For 9 films with (10-10) faces, the density of states near the Fermi level and work function were calculated with r2SCAN, using the unnamed plane-wave code. The results are given in the following table. The calculations used structures that had previously been relaxed with PBEsol.

```
crystal          crystal structure                     film  DOS within 0.2 eV of the Fermi level (states/eV per atom)  work function (eV)
V2N3(10-10)                  P-3m1                    9.6 Å                                                        0.4                 3.6
ZrN(10-10)               NiAs type                    8.2 Å                                                        0.4                 3.6
HfRe2(10-10)              P6_3/mmc                    4.5 Å                                                        1.4                 4.1
CuAu5Sn6(10-10)              P-3m1                   11.2 Å                                                        0.5                 4.5
TiReSi(10-10)                P-62m                    7.8 Å                                                        0.7                 4.6
PtTeSe(10-10)                P-3m1                   10.2 Å                                                        0.3                 5.1
Os(10-10)                      hcp                   11.8 Å                                                        0.8                 5.2
IrRu(10-10)                  P-3m1                    9.4 Å                                                        1.2                 5.2
Mg3NiO4(10-10)                   –  12 Å, Ni at the surface                                                        0.2                 5.5
```

No clear relation between the work function and the density of states near the Fermi level was evident in this table. The density of states near the Fermi level was highest for HfRe2(10-10), at 1.4 states/eV per atom, and lowest for Mg3NiO4(10-10), at 0.2 states/eV per atom.